## Crystals of space group I4mm that contain fluorine: lattice parameter c and density

The following table gives the calculated lattice parameter c and density for each of 6 crystals of space group I4mm that contain fluorine. All values were obtained with SevenNet-l3i5+D3(BJ) in SevenNet.

| crystal | c (Å) | density (g/cm³) |
|---|---|---|
| Ba3SrCl4F4 | 14.4262 | 4.4 |
| BaSr3Cl4F4 | 14.1142 | 4.1 |
| KNaNiF4 | 12.5415 | 3.3 |
| KNaCoF4 | 12.4570 | 3.2 |
| KNaFeF4 | 12.3938 | 3.0 |
| Rb2KAsCl5F | 9.9348 | 2.7 |

Among these crystals, Ba3SrCl4F4 has the largest lattice parameter c and Rb2KAsCl5F the smallest. Without a single exception, the crystals stand in the same order whether arranged by density or by lattice parameter c.

Whether each of these crystals can be made is not settled by calculations of this kind. Some of them exist only on paper.